We calculated mean nearest-neighbour distance, work function and density of states near the Fermi level for 7 films with (11-20) faces that contain silicon. The runs used PBEsol in VASP. Results are in the table.

\begin{tabular}{lrrrrr}
\hline
crystal & crystal structure & film & mean nearest-neighbour distance (Å) & work function (eV) & DOS within 0.2 eV of the Fermi level (states/eV per atom) \\
\hline
WSiC2(11-20) & R3m & 9.3 Å & 1.895 & 4.719 & 0.4 \\
Ni2MoSi3(11-20) & R3m & 3.7 Å & 2.263 & 4.697 & 0.6 \\
Si3C(11-20) & – & 8 Å, Si at the surface & 1.996 & 4.685 & 0.3 \\
MgAl2Si2(11-20) & – & 8 Å, Al at the surface & 2.540 & 4.281 & 0.1 \\
V2SiC(11-20) & R-3m & 8.6 Å & 2.109 & 4.102 & 0.8 \\
GdZnSi(11-20) & P-6m2 & 8.2 Å & 2.581 & 4.006 & 0.8 \\
LaNi2Si(11-20) & R-3m & 6.0 Å & 2.424 & 3.709 & 1.0 \\
\hline
\end{tabular}

In most cases, a larger work function goes with a smaller mean nearest-neighbour distance. Ni2MoSi3(11-20) and Si3C(11-20) go against this. Ni2MoSi3(11-20) has the larger work function (4.697 eV against 4.685 eV), yet its mean nearest-neighbour distance is larger: 2.263 Å against 1.996 Å. WSiC2(11-20) has the largest work function in the table, at 4.719 eV. LaNi2Si(11-20) has the smallest, at 3.709 eV.